**Calculated distance to the site's neighbours and gap between filled and empty levels for point defects in crystals that contain fluorine**

Listed here are 8 point defects in crystals that contain fluorine together with their distance to the site's neighbours and gap between filled and empty levels, which were obtained from PBE calculations in the unnamed code.

<table>
<tr><th>crystal</th><th>crystal structure</th><th>defect</th><th>mean distance to neighbours (Å)</th><th>gap between filled and empty levels (eV)</th></tr>
<tr><td>ZrZnF6</td><td>Fm-3m</td><td>4.17% O</td><td>2.03</td><td>0.000</td></tr>
<tr><td>LiF</td><td>rock salt</td><td>S-doped, cell of 54 atoms</td><td>2.29</td><td>0.000</td></tr>
<tr><td>ZnF2</td><td>rutile</td><td>Hg-doped, cell of 48 atoms</td><td>2.29</td><td>2.953</td></tr>
<tr><td>ZrNiF6</td><td>Fm-3m</td><td>Al-doped, cell of 32 atoms</td><td>1.85</td><td>0.000</td></tr>
<tr><td>SrCa2F6</td><td>I4/mmm</td><td>10% In</td><td>2.47</td><td>0.387</td></tr>
<tr><td>Sc2Br3F3</td><td>–</td><td>Se-doped, sheet, cell of 32 atoms</td><td>2.82</td><td>0.676</td></tr>
<tr><td>CdSnF6</td><td>R-3</td><td>Bi-doped, +3% biaxial strain in the (0001) plane, cell of 32 atoms</td><td>2.16</td><td>0.264</td></tr>
<tr><td>Y4As3F3</td><td>P2/m</td><td>8.33% O</td><td>1.99</td><td>0.000</td></tr>
</table>

Crystals with a larger distance to the site's neighbours tend to have a larger gap between filled and empty levels as well. One deviation concerns S-doped LiF and Bi-doped CdSnF6, where the distance to the site's neighbours is larger for S-doped LiF (2.29 Å, compared with 2.16 Å for Bi-doped CdSnF6) but the gap between filled and empty levels of S-doped LiF (0.000 eV) is smaller than that of Bi-doped CdSnF6 (0.264 eV).